**Crystals that contain tungsten compared by effective electron mass and band gap**

Below are 8 crystals that contain tungsten. Their effective electron mass and band gap were calculated using LAK as implemented in VASP. Unlike the other columns, the mean atomic mass comes straight from the formula rather than from the calculations.

```
crystal,structure,electron mass (mₑ),band gap (eV),mean atomic mass (u)
V4WMoO16,C2,1.02,1.296,33.62
V2WO8,Cmm2,0.91,1.366,37.61
Ca2WTeO8,I-4,1.12,3.803,43.30
Na2WSnO6,R-3,0.75,3.414,44.45
Cu2WSnO6,R-3,0.95,0.725,52.56
Ba2WTeO8,I-4,0.89,3.941,59.51
WMoPb2O8,I-4,1.22,3.364,68.52
WPb2O5,C2/m,1.09,3.361,84.78
```

The values give no clear sign that mean atomic mass and effective electron mass are connected in this set. Of these crystals, WMoPb2O8 has the largest effective electron mass, at 1.22 mₑ, whilst Na2WSnO6 has the smallest effective electron mass, at 0.75 mₑ.